### Calculated band gap, mean nearest-neighbour distance, effective hole mass and formation energy of crystals that contain zinc

Calculations with r2SCAN+rVV10, run in VASP, supply the band gap, mean nearest-neighbour distance, effective hole mass and formation energy of the 9 crystals that contain zinc in the table.

```
crystal     structure  band gap (eV)  mean nearest-neighbour distance (Å)  hole mass (mₑ)  formation energy (eV/atom)
ZnPbSe2         P-6m2            0.5                                 2.58             1.1                     -0.4793
ZnSnSe2         P-6m2            0.5                                 2.55             0.4                     -0.4359
ZnPbTeSe         P3m1            0.8                                 2.63             0.5                     -0.4469
ZnSnTe2         P-6m2            1.0                                 2.74             0.6                     -0.1753
Zn4Te3S            Cm            1.1                                 2.49             0.3                     -0.5960
ZnPb2H6        P2_1/c            1.1                                 1.82             0.4                      0.3274
Zn2GeSn3O6       P4mm            1.4                                 2.09             0.8                     -1.2893
Zn3CdSeS3         R3m            2.0                                 2.38             0.4                     -0.8990
Li2ZnSnS4          Pc            2.7                                 2.36             0.8                     -1.0982
```

As a rule, the crystals with the larger mean nearest-neighbour distance show the smaller band gap. One exception involves ZnSnTe2 and ZnSnSe2. Although ZnSnTe2 has the larger mean nearest-neighbour distance, with 2.74 Å against 2.55 Å, its band gap of 1.0 eV is larger than that of ZnSnSe2, 0.5 eV. Of the crystals in the table, 3 contain sulfur. Their mean band gap is 1.9 eV, against 0.9 eV for the remainder.